Using the unnamed code and the PBE method, we computed the band gap, Young's modulus and maximum atomic spin moment for 8 crystals that contain chlorine, and the table gathers them in one place.

\begin{tabular}{lrrr}
\hline
crystal & band gap (eV) & Young's modulus (GPa) & max. spin moment of an atom (μB) \\
\hline
Cs2MoCl6 (Fm-3m) & 0.0 & 9.30 & 1.34 \\
RbNiCl3 (P6\_3/mmc) & 1.2 & 12.17 & 1.48 \\
CsRbNi2Cl6 (P-6m2) & 1.2 & 15.51 & 1.48 \\
CsNiCl3 (P6\_3/mmc) & 1.3 & 17.23 & 1.48 \\
Cs2CoNiCl6 (P-3m1) & 0.6 & 18.30 & 2.50 \\
Na2Li4MnCl8 (I4/mmm) & 2.4 & 31.92 & 4.37 \\
NaLi5MnCl8 (Immm) & 2.3 & 36.51 & 4.36 \\
Li6MnCl8 (Fm-3m) & 2.3 & 40.56 & 4.35 \\
\hline
\end{tabular}

The Young's modulus ranges from 9.30 GPa for Cs2MoCl6 up to 40.56 GPa for Li6MnCl8. The maximum atomic spin moment and the Young's modulus are broadly linked, in that crystals with a larger maximum atomic spin moment mostly show a higher Young's modulus. Compare Na2Li4MnCl8 and Li6MnCl8: the maximum atomic spin moment is larger for Na2Li4MnCl8 (4.37 μB, against 4.35 μB), while the Young's modulus is lower (31.92 GPa, against 40.56 GPa). If we separate the 3 crystals that contain manganese from the rest, the mean Young's modulus comes to 36.33 GPa for that group and 14.50 GPa for the others.